Young's modulus, elastic constant C13, transverse speed of sound and lattice parameter c of crystals of space group P4mm that contain tungsten

The Young's modulus, elastic constant C13, transverse speed of sound and lattice parameter c of 8 crystals of space group P4mm that contain tungsten are collected here. Each value is the result of a calculation with PBEsol in VASP.

| crystal | Young's modulus (GPa) | C13 (GPa) | transverse speed of sound (km/s) | c (Å) |
|---|---|---|---|---|
| TaNb2Ru2W | 223.86 | 191.18 | 2.50 | 9.44 |
| W2Si3Ge | 433.22 | 100.67 | 4.18 | 7.92 |
| Nb2W2CN | 445.66 | 206.89 | 3.71 | 7.73 |
| TiCr2WC2 | 425.65 | 151.20 | 4.26 | 7.01 |
| TaNbW2 | 274.74 | 177.24 | 2.54 | 6.47 |
| TiTaW2 | 202.08 | 166.46 | 2.21 | 6.47 |
| NbW2Mo | 320.36 | 175.04 | 2.91 | 6.36 |
| NbReW2 | 361.56 | 200.93 | 2.86 | 6.35 |

- In most pairs of crystals, the one with the higher transverse speed of sound also has the higher Young's modulus.
- Compare TiCr2WC2 with Nb2W2CN. With 4.26 km/s against 3.71 km/s, TiCr2WC2 has the higher transverse speed of sound. Its Young's modulus, however, is lower, at 425.65 GPa against 445.66 GPa.
- Crystals that contain tantalum, 3 in all, average 2.42 km/s in transverse speed of sound, against 3.58 km/s for the rest.
- Among these crystals, TiCr2WC2 has the highest transverse speed of sound (4.26 km/s) and TiTaW2 the lowest transverse speed of sound (2.21 km/s).